Listed below are 6 indium vacancies together with their outward shift of the neighbours, defect formation energy and maximum shift of a host atom, as calculated in the unnamed code at the r2SCAN+D3(BJ)-ATM level.

| crystal | crystal structure | defect | mean outward shift of neighbours (Å) | defect formation energy (eV) | max. shift of a host atom (Å) |
|---|---|---|---|---|---|
| GaIn5Sb2P4 | C222 | In vacancy (site 3 of 3), cell of 23 atoms | -0.2 | 3.74 | 0.23 |
| GaInAs2 | R3m | In vacancy, cell of 27 atoms | -0.3 | 3.45 | 0.45 |
| Sc2AlInO6 | R3 | In vacancy, cell of 39 atoms | 0.1 | 8.34 | 0.32 |
| In5AgSe4S4 | P-42m | In vacancy (next to 4 S), cell of 27 atoms | 0.0 | 4.30 | 0.14 |
| In2CuAgS4 | P-4m2 | In vacancy, cell of 31 atoms | -0.2 | 3.91 | 0.32 |
| InAgGeSe4 | I-4 | In vacancy, cell of 34 atoms | -0.7 | 3.80 | 1.08 |

- As a general trend, a crystal with a larger outward shift of the neighbours tends to have a higher defect formation energy too.
- Compare the In vacancy in GaIn5Sb2P4 with the In vacancy in InAgGeSe4. The outward shift of the neighbours is -0.2 Å for the In vacancy in GaIn5Sb2P4 and -0.7 Å for the In vacancy in InAgGeSe4, so the In vacancy in GaIn5Sb2P4 has the larger outward shift of the neighbours, but its defect formation energy is lower: 3.74 eV against 3.80 eV.
- For the defect formation energy, the extremes are the In vacancy in Sc2AlInO6 (8.34 eV) and the In vacancy in GaInAs2 (3.45 eV), the former being the highest and the latter the lowest.

Defect energies are for neutral defects, with atoms exchanged with the pure elements.